The band gap, Young's modulus and transverse speed of sound of crystals of three elements

For 12 crystals of three elements, the band gap, Young's modulus and transverse speed of sound come from calculations with r2SCAN in VASP 6.6.1. The table collects them.

```json
[
  {"crystal": "SrCaO2", "structure": "P4/mmm", "band gap (eV)": 3.83, "Young's modulus (GPa)": 169, "transverse speed of sound (km/s)": 4.0},
  {"crystal": "BaMg2Bi2", "structure": "P-3m1", "band gap (eV)": 1.07, "Young's modulus (GPa)": 60, "transverse speed of sound (km/s)": 2.0},
  {"crystal": "Al2CdSe4", "structure": "spinel", "band gap (eV)": 2.04, "Young's modulus (GPa)": 77, "transverse speed of sound (km/s)": 2.4},
  {"crystal": "MgCdS2", "structure": "P-3m1", "band gap (eV)": 1.88, "Young's modulus (GPa)": 80, "transverse speed of sound (km/s)": 2.6},
  {"crystal": "Mg3ZnO4", "structure": "P4/mmm", "band gap (eV)": 3.36, "Young's modulus (GPa)": 292, "transverse speed of sound (km/s)": 5.2},
  {"crystal": "BaSrPb4", "structure": "P2/m", "band gap (eV)": 0.00, "Young's modulus (GPa)": 44, "transverse speed of sound (km/s)": 1.5},
  {"crystal": "Cs2PtF6", "structure": "Fm-3m", "band gap (eV)": 3.20, "Young's modulus (GPa)": 20, "transverse speed of sound (km/s)": 1.2},
  {"crystal": "Ga2CoIr", "structure": "P4/mmm", "band gap (eV)": 0.00, "Young's modulus (GPa)": 175, "transverse speed of sound (km/s)": 2.3},
  {"crystal": "Y3AlP4", "structure": "Pm-3m", "band gap (eV)": 0.00, "Young's modulus (GPa)": 140, "transverse speed of sound (km/s)": 3.8},
  {"crystal": "Cd2HgS3", "structure": "P3m1", "band gap (eV)": 0.74, "Young's modulus (GPa)": 45, "transverse speed of sound (km/s)": 1.7},
  {"crystal": "GaInSb2", "structure": "P3m1", "band gap (eV)": 0.00, "Young's modulus (GPa)": 66, "transverse speed of sound (km/s)": 2.2},
  {"crystal": "Ti2Pb2O5", "structure": "P4/mmm", "band gap (eV)": 0.00, "Young's modulus (GPa)": 149, "transverse speed of sound (km/s)": 2.7}
]
```

In general, a higher transverse speed of sound goes with a higher Young's modulus. An exception to the trend: Y3AlP4 has a higher transverse speed of sound than Ga2CoIr (3.8 km/s against 2.3 km/s), but a lower Young's modulus (140 GPa against 175 GPa). Of the crystals in the table, 3 contain oxygen. They average 4.0 km/s in transverse speed of sound. The remaining crystals average 2.2 km/s. At the top of the range in transverse speed of sound is Mg3ZnO4, with 5.2 km/s. At the bottom is Cs2PtF6, with 1.2 km/s.